Listed here are 9 magnesium vacancies together with their maximum gap near the Fermi level and maximum atomic spin moment, each obtained from a PBE calculation in SIESTA 5.4.2. The crystal structures used here had been relaxed beforehand with PBEsol.

```
crystal    crystal structure                                      defect  max. gap near the Fermi level (eV)  max. spin moment of an atom (μB)
MgZnO2                   R3m                Mg vacancy, cell of 27 atoms                                2.03                               0.4
MgSiN2                 I-42d                Mg vacancy, cell of 31 atoms                                2.50                               0.5
Mg2SiSnN4                I-4  Mg vacancy (site 1 of 2), cell of 31 atoms                                1.54                               0.5
Mg3Zn2O5                R-3m  Mg vacancy (site 2 of 2), cell of 39 atoms                                2.88                               0.2
Mg2GeSnO6                 R3  Mg vacancy (site 1 of 2), cell of 39 atoms                                2.09                               0.3
MgGa2O4                  R3m  Mg vacancy (4-fold site), cell of 27 atoms                                1.77                               0.6
Mg3CdF8                 Pmmm  Mg vacancy (site 3 of 3), cell of 35 atoms                                4.98                               0.2
MgFeF4                  Cmmm                Mg vacancy, cell of 23 atoms                                0.96                               4.0
MgS                   P6_3mc  Mg vacancy (site 2 of 4), cell of 47 atoms                                3.05                               0.5
```

The largest maximum gap near the Fermi level in the set belongs to the Mg vacancy in Mg3CdF8 (4.98 eV), and the smallest belongs to the Mg vacancy in MgFeF4 (0.96 eV). The maximum atomic spin moment and the maximum gap near the Fermi level largely move against each other, and a smaller maximum gap near the Fermi level is found mostly among the crystals whose maximum atomic spin moment is larger. Among the crystals that break the pattern are the Mg vacancy in MgS and the Mg vacancy in Mg2GeSnO6, where a larger maximum atomic spin moment for the Mg vacancy in MgS (0.5 μB against 0.3 μB) goes with a larger maximum gap near the Fermi level (3.05 eV against 2.09 eV).